The density, mean nearest-neighbour distance and formation energy of 13 crystals of space group I-4m2 that contain nitrogen were determined by PBE calculations in VASP and are presented below. The mean atomic mass is not a computed quantity but follows directly from the chemical formula.

```
crystal,density (g/cm³),mean nearest-neighbour distance (Å),formation energy (eV/atom),mean atomic mass (u)
Al3As2N,3.73,2.23,-0.485,40.80
AlCu2IN2,6.17,2.16,0.049,51.50
YScAl2Ga4N8,4.77,1.97,-0.850,36.17
In3SbN2,6.31,2.34,0.258,82.37
HfTi2TaN4,10.12,2.17,-1.528,63.90
Al2SbP2N,3.71,2.23,-0.221,41.95
YAl2Ga4AsN8,4.95,1.97,-0.498,38.05
CsKNClO8,2.75,1.70,-0.412,29.12
In5Sb3N2,5.98,2.50,0.258,96.74
Al3Sb2N,4.34,2.35,-0.086,56.41
GaCu2IN2,6.87,2.19,0.368,58.62
Al3P2N,2.59,2.18,-0.659,26.15
MnMoN,8.21,2.02,-0.241,54.97
```

- The highest density in the table, 10.12 g/cm³, belongs to HfTi2TaN4, and the lowest, 2.59 g/cm³, to Al3P2N.
- With some exceptions, the crystals with a higher mean atomic mass also show a higher density.
- One departure from the trend concerns In5Sb3N2 and MnMoN: the mean atomic mass of In5Sb3N2 is higher (96.74 u versus 54.97 u), yet its density (5.98 g/cm³) is lower than that of MnMoN (8.21 g/cm³).
- Although the atoms of In5Sb3N2 are heavier, it is the less dense of the two because they occupy more space, with a volume per atom of 26.87 Å³ compared with 11.11 Å³ for MnMoN.
- Similarly, Al2SbP2N and YScAl2Ga4N8 depart from the trend: although the mean atomic mass of Al2SbP2N is higher (41.95 u compared with 36.17 u), its density is lower (3.71 g/cm³ versus 4.77 g/cm³).
- The atoms of Al2SbP2N are heavier on average than those of YScAl2Ga4N8, yet Al2SbP2N is less dense. The explanation lies in the space they occupy, since the volume per atom of 18.78 Å³ for Al2SbP2N exceeds the 12.61 Å³ of YScAl2Ga4N8.
- For Al3P2N 2.59 g/cm³, Al3As2N 3.73 g/cm³, Al3Sb2N 4.34 g/cm³, the density increases consistently as the varied element moves down its group.
- The mean density is 4.32 g/cm³ for the 7 crystals that contain aluminium and 6.71 g/cm³ for all others.